The following table contains the distance to the site's neighbours and change in volume per atom of 10 point defects in crystals that contain oxygen. All values are calculated, using PET-OMat-S in UPET 0.3.1.

```
crystal    crystal structure                      defect  mean distance to neighbours (Å)  change in volume (%)
TiO2                P4_2/mnm                    12.5% Pd                            2.014                  0.51
Sr4Ti3O10             I4/mmm                        5% N                            1.942                  0.62
Rb2Hf2O5              P4/mmm  Na-doped, cell of 36 atoms                            3.193                 -0.85
Ca2NbBiO6               Amm2  Sr-doped, cell of 40 atoms                            2.519                  0.85
CdGeO3                  R-3c  Ga-doped, cell of 40 atoms                            2.017                  0.70
Gd2O3                   Ia-3   Y-doped, cell of 40 atoms                            2.307                 -0.34
YSc3O6                    R3  Ti-doped, cell of 40 atoms                            2.027                 -0.52
Zn3Cd2O5                 R3m  Mg-doped, cell of 30 atoms                            2.024                 -0.03
Ba2LaRuO6                P-1   F-doped, cell of 40 atoms                            2.165                  0.55
ZnO                rock salt                     6.25% Y                            2.262                  3.68
```

Of the crystals in the table, Na-doped Rb2Hf2O5 has the largest distance to the site's neighbours (3.193 Å) and Sr4Ti3O10 with 5% N the smallest (1.942 Å). The distance to the site's neighbours and the change in volume per atom do not appear to be related in any clear way here. A similar distance to the site's neighbours does not imply a similar change in volume per atom: Y-doped Gd2O3 (2.307 Å) and ZnO with 6.25% Y (2.262 Å) have values of the change in volume per atom of -0.34 % and 3.68 %.